The table below lists the volume per atom and density of 13 crystals that contain lead, calculated with MACE-MPA-0 in MACE. Unlike the other columns, the mean atomic mass is taken from the formula rather than from the calculations.

| crystal | structure | mean atomic mass (u) | volume per atom (Å³) | density (g/cm³) |
|---|---|---|---|---|
| Si3Sn4Pb9 | P3m1 | 151 | 35.8 | 7.03 |
| SnPbBiP | R3m | 141 | 34.3 | 6.84 |
| Hg3PbTe4 | Pm-3m | 165 | 31.4 | 8.72 |
| TiPbSe3 | P4mm | 98 | 28.8 | 5.67 |
| GdHgPb | P6_3/mmc | 188 | 27.4 | 11.42 |
| Pb8Sb4H2O | I4/mmm | 144 | 27.0 | 8.87 |
| Hf2SiPb | Pmn2_1 | 148 | 20.8 | 11.80 |
| HfPbO3 | I4/mcm | 87 | 14.2 | 10.14 |
| EuHfTiPbO6 | F-43m | 68 | 13.3 | 8.52 |
| Co6PbSb | P4/mmm | 85 | 13.3 | 10.68 |
| Sc2SnPbO6 | Pmn2_1 | 51 | 13.0 | 6.55 |
| CaHfTiPbO6 | I-4 | 57 | 12.8 | 7.36 |
| SrAl2PbO6 | Imm2 | 44 | 11.1 | 6.64 |

The smallest volume per atom is obtained for SrAl2PbO6 (11.1 Å³) and the largest volume per atom for Si3Sn4Pb9 (35.8 Å³). Mean atomic mass and volume per atom follow each other loosely: the crystals with a higher mean atomic mass are mostly those with a larger volume per atom. Exceptions exist, such as GdHgPb compared with SnPbBiP. The mean atomic mass of GdHgPb (188 u) is higher than that of SnPbBiP (141 u), but its volume per atom (27.4 Å³) is smaller than 34.3 Å³. The same is seen when Hf2SiPb is compared with TiPbSe3. Although the mean atomic mass of Hf2SiPb is higher (148 u vs. 98 u), the volume per atom of Hf2SiPb is smaller, at 20.8 Å³ compared with 28.8 Å³ for TiPbSe3. Averaged over the 6 crystals that contain oxygen, the volume per atom comes to 15.2 Å³, while the other crystals give a mean of 27.4 Å³.